### Calculated gap between filled and empty levels and maximum atomic spin moment of point defects in crystals that contain germanium

Listed here are gap between filled and empty levels and maximum atomic spin moment for 14 point defects in crystals that contain germanium. The values were obtained from calculations with r2SCAN in VASP.

| crystal | crystal structure | defect | gap between filled and empty levels (eV) | max. spin moment of an atom (μB) |
|---|---|---|---|---|
| SiGe | C2/m | Co-doped, cell of 32 atoms | 0.000 | 0.9 |
| RuGeS | Pmn2_1 | 25% Mn | 0.000 | 3.1 |
| Ge3N4 | P6_3/m | Zn-doped, cell of 42 atoms | 0.000 | 0.5 |
| Si4Ge | I-4m2 | Si vacancy (site 2 of 5), cell of 49 atoms | 0.000 | 0.1 |
| GeO2 | Pbcn | Cu-doped, cell of 24 atoms | 0.000 | 0.6 |
| Mg2TiGeO6 | R3 | Cu interstitial, cell of 41 atoms | 0.068 | 0.4 |
| SiGe2Sn3N8 | Pm | 11.1% V | 0.167 | 0.9 |
| Ge3Sn3N8 | R-3m | Cr-doped, cell of 28 atoms | 0.366 | 2.0 |
| Mg4Si2GeSnN8 | P1 | B-doped, cell of 32 atoms | 0.497 | 0.3 |
| Si2GeN4 | P1 | N vacancy (site 6 of 16), cell of 27 atoms | 0.501 | 0.2 |
| Mg2SiGeN4 | Pc | O-doped, cell of 32 atoms | 0.659 | 0.3 |
| Ge2SnO6 | C2 | Ag-doped, cell of 36 atoms | 0.859 | 0.3 |
| SiGeO4 | C2 | Si vacancy, cell of 35 atoms | 1.327 | 0.7 |
| Si3GeO8 | C2 | F interstitial, cell of 25 atoms | 1.409 | 0.6 |

The 5 crystals that contain oxygen have a mean gap between filled and empty levels of 0.733 eV, against 0.243 eV for the remaining crystals. No consistent tendency links the maximum atomic spin moment to the gap between filled and empty levels among the listed crystals.